Calculations with PBEsol+D3, performed in SIESTA, provide the elastic constant C33 and Poisson's ratio of the 6 crystals that contain antimony shown below.

| crystal | C33 (GPa) | Poisson's ratio |
|---|---|---|
| CuSbN2 (I-42d) | 187.39 | 0.382 |
| AlInSbP (P3m1) | 129.91 | 0.297 |
| Al2SbAs (P3m1) | 135.41 | 0.280 |
| Al3SbAsP (P3m1) | 138.17 | 0.275 |
| GaAlSb2 (P3m1) | 119.45 | 0.270 |
| BiSbSe3 (R3m) | 67.16 | 0.254 |

At 0.382, CuSbN2 has the highest Poisson's ratio in the table, and BiSbSe3, at 0.254, has the lowest. Crystals with a higher elastic constant C33 generally have a higher Poisson's ratio as well. Compared with AlInSbP, Al3SbAsP has a higher elastic constant C33 (138.17 GPa versus 129.91 GPa) but a lower Poisson's ratio (0.275 versus 0.297), contrary to the general pattern.